# Table of density and Debye temperature for crystals of space group I4mm

This entry collects density and Debye temperature for 12 crystals of space group I4mm. The values come from MACE-MPA-0 calculations carried out in MACE. The mean atomic mass given for each crystal follows from its formula alone.

```
crystal          density (g/cm³)  mean atomic mass (u)  elastic Debye temperature (K)
Pt4SiGe3                  13.517                128.29                          236.3
CoCuRu                    10.093                 74.52                          420.4
Cu2AgAuSn2                 9.826                111.56                          168.4
ZrNbWN3                    9.923                 68.33                          487.3
CoNiMo                     9.455                 71.19                          386.5
HfMoGe                    11.001                115.69                          322.4
AlCoCu                     7.000                 49.82                          442.9
ZrTaCu                    10.536                111.91                          219.9
HfTiNbN3                   9.184                 60.21                          520.0
ZrHf2CN2                  11.226                 81.37                          558.7
Sr4Pd8BiSbAs4P2            7.480                 94.71                          205.2
ScIrSi3                    6.575                 64.29                          323.7
```

In terms of Debye temperature, ZrHf2CN2 comes top with 558.7 K and Cu2AgAuSn2 bottom with 168.4 K. As a rule, though not always, a higher Debye temperature comes with a lower mean atomic mass. ZrHf2CN2 and ScIrSi3 run against this trend. The Debye temperature of ZrHf2CN2 is higher (558.7 K versus 323.7 K), while its mean atomic mass is higher (81.37 u versus 64.29 u). Among the 3 crystals that contain nitrogen, the Debye temperature averages 522.0 K. Among the remaining crystals it averages 302.9 K. The Debye temperature of HfMoGe, 322.4 K, is close to that of ScIrSi3, 323.7 K. Their mean atomic mass, however, is quite different, at 115.69 u and 64.29 u.